Table of volume per atom and density for crystals of two elements

This table gives volume per atom and density for 17 crystals of two elements. Calculations done in UPET 0.3.1 at the PET-OMAD-S level. Mean atomic mass was taken from the chemical formula. No calculation involved.

```
crystal             mean atomic mass (u)  volume per atom (Å³)  density (g/cm³)
K3Na (Fm-3m)                       35.07                  60.6            0.961
SrB6 (Pm-3m)                       21.78                  10.4            3.481
BaC2 (I4/mmm)                      53.78                  22.3            4.004
Sc5Ga3 (P6_3/mcm)                  54.24                  20.3            4.440
SiGe (rock salt)                   50.36                  17.3            4.842
CuBr (wurtzite)                    71.72                  21.8            5.463
Mg3Hg (Cu3Au type)                 68.38                  20.7            5.473
TiGa3 (I4/mmm)                     64.26                  15.2            7.012
NaHg (CsCl type)                  111.79                  24.4            7.611
MoP (P4/nmm)                       63.46                  13.6            7.728
KHg2 (Imma)                       146.76                  30.0            8.129
AlMo3 (Immm)                       78.71                  15.1            8.662
HgF2 (fluorite)                    79.53                  14.1            9.350
Hf5Nb (Cm)                        164.23                  21.0           12.966
YOs2 (P6_3/mmc)                   156.46                  17.5           14.828
RbW3 (Fm-3m)                      159.25                  17.7           14.905
AgPt (I4_1/amd)                   151.48                  15.7           16.017
```

- Density and mean atomic mass tend to rise together here. There are exceptions.
- One case that does not fit: MoP against CuBr. The density of MoP is higher (7.728 g/cm³ against 5.463 g/cm³). Its mean atomic mass is lower (63.46 u against 71.72 u).
- Volume per atom: 21.8 Å³ for CuBr, 13.6 Å³ for MoP. Density is mean atomic mass over volume per atom. So CuBr is less dense than MoP, although its atoms are heavier.
- AgPt has the highest density in the table, 16.017 g/cm³. K3Na has the lowest, 0.961 g/cm³.